# Computed lattice parameter b and lattice parameter a of crystals of space group P2/m that contain sulfur

I ran PBEsol calculations in CP2K for 9 crystals of space group P2/m that contain sulfur, and the table collects the resulting lattice parameter b and lattice parameter a. The mean atomic mass is listed for reference. It is fixed by the formula rather than computed.

```
crystal    mean atomic mass (u)  b (Å)  a (Å)
PdPtTe2S2                103.47  3.802   5.20
AuBiS4                    89.03  3.739   5.25
PdSnTe2S2                 90.74  3.799   5.63
VPdTe2S2                  79.45  3.529   5.79
CaTi2S4                   37.72  3.500   5.86
TaNbS5                    62.02  3.866   5.96
NbVMo2S8                  49.35  3.168   6.01
ZrCrAgS4                  54.19  3.564   6.06
KYSO                      44.02  3.719   6.44
```

At the top end of the lattice parameter a column sits KYSO with 6.44 Å. At the bottom end sits PdPtTe2S2 with 5.20 Å. On the whole, the mean atomic mass goes down as the lattice parameter a goes up: where the lattice parameter a is larger, the mean atomic mass is usually lower. An example that does not fit is ZrCrAgS4 against CaTi2S4: 6.06 Å against 5.86 Å in lattice parameter a, but 54.19 u against 37.72 u in mean atomic mass, so the mean atomic mass of ZrCrAgS4 is higher. The 3 crystals that contain palladium have a mean lattice parameter a of 5.54 Å, while the rest average 5.93 Å.